Density of states near the Fermi level and surface energy for a set of films with (11-20) faces

The table lists 10 films with (11-20) faces together with their density of states near the Fermi level and surface energy, calculated with r2SCAN in the unnamed plane-wave code.

| crystal | crystal structure | film | DOS within 0.2 eV of the Fermi level (states/eV per atom) | surface energy (J/m²) |
|---|---|---|---|---|
| MoGeO2(11-20) | R-3m | 8.4 Å | 0.26 | 1.0 |
| Zr2TaSiC4(11-20) | P3m1 | 5.1 Å | 0.29 | 1.7 |
| CuAu(11-20) | WC type | 5.7 Å | 0.34 | 1.1 |
| YNbN2(11-20) | P6_3/mmc | 7.9 Å | 0.39 | 2.5 |
| HfB2(11-20) | P6/mmm | 10.9 Å | 0.39 | 3.8 |
| TiCrC2(11-20) | R-3m | 8.8 Å | 0.43 | 2.9 |
| MoSiC2(11-20) | P3m1 | 7.7 Å | 0.45 | 2.0 |
| NbWCN(11-20) | P3m1 | 8.7 Å | 0.49 | 3.5 |
| MoB2(11-20) | P6/mmm | 6.0 Å | 0.51 | 2.2 |
| ZnNiSe2(11-20) | R-3m | 7.2 Å | 0.73 | 0.6 |

The highest density of states near the Fermi level in the table belongs to ZnNiSe2(11-20), with 0.73 states/eV per atom, and the lowest to MoGeO2(11-20), with 0.26 states/eV per atom. The surface energy gives no reliable indication of the density of states near the Fermi level in this set.